The minimum direct gap, electron affinity and ionisation energy of films that contain phosphorus

The table below gives the minimum direct gap, electron affinity and ionisation energy of 9 films that contain phosphorus. All values come from LDA calculations carried out in VASP 6.6.1. A relaxation with PBEsol precedes these calculations and fixes the crystal structures.

| crystal | crystal structure | film | minimum direct gap (eV) | electron affinity (eV) | ionisation energy (eV) |
|---|---|---|---|---|---|
| ThHfAg2P2O2(100) | – | 8 Å, Hf at the surface | 0.3 | 4.05 | 4.251 |
| Al6As5P(010) | Cm | 6.0 Å | 0.3 | 5.32 | 5.619 |
| CaLiP(10-10) | P-62m | 18.0 Å | 1.0 | 2.12 | 3.079 |
| AlGaPN(11-20) | P3m1 | 7.0 Å | 1.0 | 4.50 | 5.525 |
| TlSbPBr(11-20) | R3m | 7.9 Å | 1.1 | 3.43 | 4.471 |
| Al2AsP(11-20) | R3m | 13.8 Å | 1.2 | 4.83 | 5.648 |
| AlInP2(11-20) | R3m | 8.0 Å | 1.7 | 4.36 | 5.710 |
| Al3As2P(100) | I-4m2 | 4.0 Å | 2.0 | 4.00 | 5.869 |
| AlP(11-20) | wurtzite | 3.9 Å | 2.3 | 4.04 | 6.155 |

A mean minimum direct gap of 1.4 eV characterizes the 6 crystals that contain aluminium, compared with 0.8 eV for the others. As a rule, though not without exception, the crystals with the larger minimum direct gap also show the higher ionisation energy. One exception concerns CaLiP(10-10) and Al6As5P(010): CaLiP(10-10) has the larger minimum direct gap, 1.0 eV compared with 0.3 eV, but its ionisation energy, 3.079 eV, is lower than the 5.619 eV of Al6As5P(010).